This table covers 10 crystals of three elements. For each crystal it gives the volume per atom and density. The values come from calculations with PBE, run in VASP 6.6.1.

```
crystal   structure  volume per atom (Å³)  density (g/cm³)
Li2SiN3      P6/mmm                   7.7              3.0
TiTa3N4       Pm-3m                  10.5             12.7
MgZn2O3          Pm                  10.9              5.1
AgRhF4        P-6m2                  13.4              5.9
Ga2AsN         R-3m                  14.7              6.5
Mn2Al2Cu       P4mm                  15.6              4.9
TbOsB        P4/mmm                  15.9             12.5
LaNbO        P4/nmm                  18.2              7.5
BeGa2Se4        I-4                  23.0              4.8
HfBBr2        P-3m1                  23.4              6.2
```

Among these crystals, the density is highest for TiTa3N4 (12.7 g/cm³). It is lowest for Li2SiN3 (3.0 g/cm³). The volume per atom does not follow the density in any clear way here. Density is the mean atomic mass divided by the volume per atom. With mass in u and volume in Å³, multiply by 1.6605 to get g/cm³.